### Density and volume per atom of crystals that contain bromine, calculated values

For 7 crystals that contain bromine, the density and volume per atom were computed with PBE+SOC in the unnamed plane-wave code. The table shows them. The mean atomic mass column comes from the formula, not from the calculations.

```
crystal         structure  mean atomic mass (u)  density (g/cm³)  volume per atom (Å³)
KBr             rock salt                    60              2.6                  37.6
KBr             CsCl type                    60              3.0                  33.1
TlBr            CsCl type                   142              7.2                  33.0
CsBr            CsCl type                   106              4.2                  42.2
AgBr            rock salt                    94              6.3                  24.9
CsSnBr3  cubic perovskite                    98              4.0                  41.0
RbBr            rock salt                    83              3.2                  43.2
```

On the whole, the mean atomic mass is higher where the density is higher. Compare AgBr with CsBr: density 6.3 g/cm³ against 4.2 g/cm³, mean atomic mass 94 u against 106 u. The density of AgBr is higher, and still its mean atomic mass is lower. The volume per atom is 42.2 Å³ for CsBr and 24.9 Å³ for AgBr. That difference explains why CsBr is the less dense crystal despite its heavier atoms, since density is mean atomic mass divided by volume per atom. TlBr has the highest density in the table (7.2 g/cm³). The lowest density belongs to KBr (rock salt) (2.6 g/cm³).